## Table of band gap, formation energy and mean nearest-neighbour distance, crystals of space group R3

The table gives band gap, formation energy and mean nearest-neighbour distance of 8 crystals of space group R3. These are calculated values, obtained with r2SCAN in the unnamed code. Mean atomic mass is included for reference. It is derived from the formula alone.

| crystal | mean atomic mass (u) | band gap (eV) | formation energy (eV/atom) | mean nearest-neighbour distance (Å) |
|---|---|---|---|---|
| SnC7 | 25 | 0.62 | 1.459 | 1.6208 |
| Ti3Ag2P6TeO24 | 29 | 2.33 | -2.351 | 1.6341 |
| Sc5Ga3O12 | 31 | 4.96 | -3.143 | 1.9820 |
| ZnCuGe2O6 | 37 | 0.00 | -1.513 | 1.8964 |
| Mg2HfTiO6 | 37 | 4.26 | -3.325 | 1.9676 |
| LiNbAgSbO6 | 43 | 2.22 | -1.921 | 2.0117 |
| Ni4Si3Ge | 49 | 0.00 | -0.276 | 2.3521 |
| ScAlBi2O6 | 59 | 2.15 | -2.234 | 2.0313 |

Sorting by mean nearest-neighbour distance roughly sorts by mean atomic mass too. A larger mean nearest-neighbour distance mostly means a higher mean atomic mass. Sc5Ga3O12 and ZnCuGe2O6 do not fit. With 1.9820 Å against 1.8964 Å, Sc5Ga3O12 has the larger mean nearest-neighbour distance. Its mean atomic mass, 31 u, is nonetheless lower than that of ZnCuGe2O6, 37 u. With 2.0117 Å and 2.0313 Å, LiNbAgSbO6 and ScAlBi2O6 match in mean nearest-neighbour distance. In mean atomic mass they differ, at 43 u and 59 u.

Some of these crystals exist only on paper. Calculations like these do not show which ones can be made.